For 12 crystals of space group P3m1 we calculated the density, isotopically pure lattice thermal conductivity at 300 K and minimum optical phonon frequency with PBEsol in the unnamed code, and the results are gathered in the table below.

```
crystal      density (g/cm³)  lattice thermal conductivity at 300 K, single isotopes (W/(m K))  min. optical phonon at Γ (cm⁻¹)
Ga5InN6                  6.3                                                            103.59                            61.14
Ga3AlAs4                 4.9                                                             29.32                            47.72
ZnCd2S3                  4.7                                                              9.15                            37.96
Zn3Se2S                  5.0                                                             14.18                            33.64
Zn3CdTe2Se2              5.6                                                              4.26                            27.28
Cd2HgS3                  5.8                                                              3.09                            27.22
Ga5InSb6                 5.6                                                             11.22                            26.10
Cd2HgSe3                 6.5                                                              2.16                            23.87
Zn2Cd2Te3Se              5.7                                                              2.40                            23.61
Cd3Se2S                  5.4                                                              6.01                            21.97
Cd2HgTe3                 6.5                                                              2.30                            21.90
Hg3Se2S                  7.9                                                              0.70                            16.36
```

The isotopically pure lattice thermal conductivity at 300 K and the minimum optical phonon frequency broadly move together here, with a higher isotopically pure lattice thermal conductivity at 300 K typically paired with a higher minimum optical phonon frequency. One exception to this is Ga5InSb6, which has a higher isotopically pure lattice thermal conductivity at 300 K than Zn3CdTe2Se2 (11.22 W/(m K) against 4.26 W/(m K)), yet its minimum optical phonon frequency of 26.10 cm⁻¹ is lower than the 27.28 cm⁻¹ of Zn3CdTe2Se2. Ga5InN6 shows the highest isotopically pure lattice thermal conductivity at 300 K in this set, 103.59 W/(m K), and Hg3Se2S the lowest, 0.70 W/(m K). Within the series Cd2HgS3 3.09 W/(m K), Cd2HgSe3 2.16 W/(m K), Cd2HgTe3 2.30 W/(m K), where a single element moves down its group, the isotopically pure lattice thermal conductivity at 300 K goes up at some steps and down at others.